Sulfur vacancies in crystals that contain sulfur compared by defect formation energy and gap between filled and empty levels

Each row gives one of 8 sulfur vacancies in crystals that contain sulfur. The columns hold the defect formation energy and gap between filled and empty levels, as calculated with LDA in CP2K.

```
crystal,crystal structure,defect,defect formation energy (eV),gap between filled and empty levels (eV)
ZnS,zinc blende,"S vacancy, cell of 31 atoms",3.987,2.36
MgZn2S3,P3m1,"S vacancy (next to 4 Zn), cell of 23 atoms",4.129,1.51
Sn4SeS7,Cm,"S vacancy (site 3 of 7), cell of 23 atoms",1.815,0.31
SiSnS4,P-4m2,"S vacancy (next to 2 Sn), cell of 23 atoms",0.955,0.00
SnSeS,I4_1md,"S vacancy, cell of 23 atoms",1.702,0.00
TiS3,–,"S vacancy (3-fold site), sheet, cell of 31 atoms",0.693,0.12
GeSeS,–,"S vacancy, sheet, cell of 35 atoms",0.813,0.00
Sn4Se3S5,P3m1,"S vacancy (site 1 of 5), cell of 35 atoms",1.635,0.48
```

- Where the defect formation energy is higher, the gap between filled and empty levels is mostly larger too.
- The S vacancy in SiSnS4 and the S vacancy in TiS3 do not fit the tendency. The defect formation energy is 0.955 eV for the S vacancy in SiSnS4 and 0.693 eV for the S vacancy in TiS3. The gap between filled and empty levels is 0.00 eV for the S vacancy in SiSnS4 and 0.12 eV for the S vacancy in TiS3, so the gap between filled and empty levels of the S vacancy in SiSnS4 is smaller.
- Of all entries, the S vacancy in MgZn2S3 shows the highest defect formation energy (4.129 eV). The lowest defect formation energy belongs to the S vacancy in TiS3 (0.693 eV).

The defects are neutral. Their energies are for atoms exchanged with the pure elements.